## Films with (100) faces: minimum direct gap and surface energy

Calculated quantities: minimum direct gap and surface energy. Set: 15 films with (100) faces. Method: LDA. Program: SIESTA 5.4.2.

```
crystal	crystal structure	film	minimum direct gap (eV)	surface energy (J/m²)
MgF2(100)	rutile	13.9 Å	6.5	1.1
TaAlO4(100)	I-4m2	7.6 Å	3.2	1.3
SnSiO4(100)	P-42_1m	4.4 Å	2.7	1.0
HfTiO4(100)	I-4m2	9.7 Å	2.6	1.1
HfO2(100)	P4_2/nmc	5.3 Å	2.6	2.2
Sr2TiSnO6(100)	I4/m	8.3 Å	2.4	1.5
GeO2(100)	rutile	11.2 Å	1.8	1.4
ZnSiO3(100)	C2/m	17.6 Å	1.8	2.0
ZnO(100)	P4_2/mnm	5.5 Å	1.8	1.0
Al2Ga2InP5(100)	Imm2	7.8 Å	1.5	1.0
Cd2TeSe(100)	Pmn2_1	8.9 Å	1.5	0.4
SnO2(100)	rutile	9.5 Å	1.4	1.5
BaZnAsF(100)	P4/nmm	8.4 Å	1.1	0.8
Sc5InN6(100)	C2/m	6.8 Å	0.7	1.6
Ca4SbPO(100)	I4mm	9.1 Å	0.6	1.0
```

- No clear relation between surface energy and minimum direct gap is seen in this table.
- Surface energy ranges from 0.4 J/m² for Cd2TeSe(100) to 2.2 J/m² for HfO2(100).
- For the subset of 10 crystals that contain oxygen, the average surface energy is 1.4 J/m². The complementary subset averages 1.0 J/m².